This table holds 11 crystals that contain sulfur. The effective hole mass, band gap, effective electron mass and density shown for each were calculated with PBEsol in the unnamed code.

```
crystal             hole mass (mₑ)  band gap (eV)  electron mass (mₑ)  density (g/cm³)
Li3PS4 (I-42m)               1.278           2.79                1.13             1.95
MgZnS2 (P3m1)                0.513           2.39                0.20             3.06
CuAg2SeC3S2N3 (Cm)           0.622           1.89                0.51             3.34
AlGaP2S8 (C2)                0.692           1.82                0.75             2.64
HfSiS4 (I4_1/amd)            0.951           1.57                0.33             4.53
AlAuS2 (P6_3/mmc)            0.608           1.39                0.29             6.28
MgZn4Se4S (R3m)              0.299           1.37                0.12             4.70
In2TeS2 (Cc)                 0.832           0.94                0.13             4.87
CaHgSO (P6_3mc)              0.376           0.75                0.17             6.18
BeCd5Se3S3 (P3m1)            0.289           0.59                0.10             5.11
Ca4Zr3HfS12 (Pm)             0.665           0.42                0.51             3.96
```

Of all entries, AlAuS2 has the highest density, at 6.28 g/cm³, and Li3PS4 the lowest, at 1.95 g/cm³. I see a tendency for density and effective electron mass to move in opposite directions, with some exceptions. There are exceptions, such as AlAuS2 and MgZn4Se4S: AlAuS2 has the higher density (6.28 g/cm³ against 4.70 g/cm³), yet its effective electron mass is larger (0.29 mₑ against 0.12 mₑ). Another pair that breaks the pattern is HfSiS4 and MgZnS2. Of the two, HfSiS4 has the higher density (4.53 g/cm³ against 3.06 g/cm³), but its effective electron mass of 0.33 mₑ is larger than the 0.20 mₑ found for MgZnS2.